# Crystals of space group P4/mmm: calculated shear modulus and longitudinal speed of sound

We calculated the shear modulus and longitudinal speed of sound of 18 crystals of space group P4/mmm using SevenNet-0 as implemented in SevenNet, and the results are collected in the following table.

| crystal | shear modulus (GPa) | longitudinal speed of sound (km/s) |
|---|---|---|
| HfNbRu2Mo4 | 21.6 | 4.87 |
| Ba2TiRuO6 | 74.9 | 6.20 |
| Sr2TiBiO6 | 68.9 | 6.00 |
| ZrHf2NbN4 | 92.1 | 6.23 |
| Sr2TaFeO6 | 82.6 | 6.32 |
| Ba3Zr2HfO9 | 90.7 | 6.44 |
| ZrTaC2 | 147.8 | 6.98 |
| Pb2TeSe | 21.2 | 3.01 |
| BaHfAl2O6 | 93.5 | 6.77 |
| Zr2TeN | 60.2 | 5.65 |
| HfTa2NbMo4 | 29.5 | 4.51 |
| Ba2TiPbO6 | 75.7 | 5.57 |
| BaHf2PbO6 | 87.0 | 5.57 |
| NiPt2W | 77.7 | 4.47 |
| Ta3WMo2 | 41.9 | 4.44 |
| Fe5Ni2Pt3 | 61.4 | 4.66 |
| TaNbC2 | 133.9 | 6.68 |
| AlRu2Si | 68.7 | 6.37 |

The longitudinal speed of sound and the shear modulus tend to increase together, so that crystals whose longitudinal speed of sound is higher mostly show a higher shear modulus. This trend does not hold for every pair, however. Of Zr2TeN and NiPt2W, Zr2TeN has the higher longitudinal speed of sound (5.65 km/s against 4.47 km/s), yet its shear modulus (60.2 GPa) is lower than that of NiPt2W (77.7 GPa). A further exception concerns AlRu2Si and BaHf2PbO6: although AlRu2Si has the higher longitudinal speed of sound (6.37 km/s against 5.57 km/s), its shear modulus of 68.7 GPa is lower than the 87.0 GPa found for BaHf2PbO6. A mean longitudinal speed of sound of 4.61 km/s is found for the 3 crystals that contain molybdenum, against 5.79 km/s for the remaining crystals.